# Calculated density of states near the Fermi level and Fermi velocity across crystals of two elements

The density of states near the Fermi level and Fermi velocity of 9 crystals of two elements fill the table below. None of these numbers is measured. Elk 10.4.9 computes them all with AM05. We take the structures as relaxed with PBE and do not relax them again.

```
crystal,structure,DOS within 0.2 eV of the Fermi level (states/eV per atom),mean Fermi velocity (×10⁵ m/s)
AlGa,R-3m,0.412,13.92
MgAl,R-3m,0.403,11.94
AlCu,R-3m,0.335,9.27
WN,WC type,0.524,6.98
WP,WC type,0.398,6.61
ScB2,P6/mmm,0.314,6.03
TiGa3,I4/mmm,0.375,5.41
PtTe2,CdI2 type,0.412,5.27
TaV,P2_1/m,1.552,3.15
```

The density of states near the Fermi level ranges from 0.314 states/eV per atom for ScB2 up to 1.552 states/eV per atom for TaV. In these crystals, the Fermi velocity does not follow the density of states near the Fermi level in any clear way. With a density of states near the Fermi level of 0.403 states/eV per atom against 0.398 states/eV per atom, MgAl and WP look alike, yet their Fermi velocities differ clearly: 11.94 ×10⁵ m/s for MgAl, 6.61 ×10⁵ m/s for WP.